Point defects in crystals that contain palladium: outward shift of the neighbours, defect formation energy and maximum shift of a host atom

Calculated values, SevenNet-l3i5 in SevenNet 0.13.0: outward shift of the neighbours, defect formation energy and maximum shift of a host atom for 15 point defects in crystals that contain palladium, one row per crystal.

```
crystal    crystal structure                                                                               defect  mean outward shift of neighbours (Å)  defect formation energy (eV)  max. shift of a host atom (Å)
NiPdSi2               Pmn2_1                                                  Pd-on-Ni antisite, cell of 32 atoms                                 0.073                        −0.059                          0.159
FeNiPd2                 P2/m                    Ni-on-Pd antisite (next to 2 Fe, 4 Ni and 6 Pd), cell of 32 atoms                                −0.054                        −0.041                          0.093
PdPtSi                  Amm2                                    Pd-on-Pt antisite (4-fold site), cell of 36 atoms                                 0.015                         0.077                          0.051
Au2PdPt                 P2/m                           Au vacancy (next to 6 Au, 2 Pd and 4 Pt), cell of 31 atoms                                −0.052                         0.642                          0.118
AgPd2Sn2                P3m1                           Pd vacancy (next to 3 Ag, 3 Pd and 5 Sn), cell of 29 atoms                                −0.096                         0.842                          0.192
PdTe               NiAs type                                                  Te-on-Pd antisite, cell of 32 atoms                                 0.205                         0.988                          0.259
CoNiPdSi6               P3m1                                                  Pd-on-Co antisite, cell of 36 atoms                                 0.139                         1.289                          0.233
LaPd2Ge2              I4/mmm                                                         Pd vacancy, cell of 24 atoms                                −0.185                         1.327                          0.188
NiPd                 WC type                                                         Pd vacancy, cell of 35 atoms                                −0.051                         1.481                          0.058
Y3Pd4                    R-3                                           Pd vacancy (site 2 of 3), cell of 27 atoms                                −0.007                         1.512                          0.037
Cu4Pd                   I4/m                                                         Pd vacancy, cell of 29 atoms                                −0.058                         1.630                          0.081
HfPd2                 I4/mmm                Pd vacancy, +2.4% biaxial strain in the (001) plane, cell of 26 atoms                                −0.013                         1.854                          0.152
ScPd6Sb               P4/mmm                                                  Sb-on-Sc antisite, cell of 32 atoms                                 0.005                         1.868                          0.049
PdPtSi2               Pmn2_1                                                  Si-on-Pd antisite, cell of 32 atoms                                 0.001                         1.974                          0.151
Sr2PdO3                 Immm  O vacancy (next to 1 Pd), +3.6% biaxial strain in the (001) plane, cell of 29 atoms                                −0.003                         3.162                          0.221
```

The outward shift of the neighbours runs from −0.185 Å for the Pd vacancy in LaPd2Ge2 up to 0.205 Å for the Te-on-Pd antisite in PdTe. In these crystals the outward shift of the neighbours and the maximum shift of a host atom look unrelated. The 4 crystals that contain silicon have a mean outward shift of the neighbours of 0.057 Å, the others one of −0.028 Å. These are neutral defects, and their energies assume atoms are exchanged with the pure elements.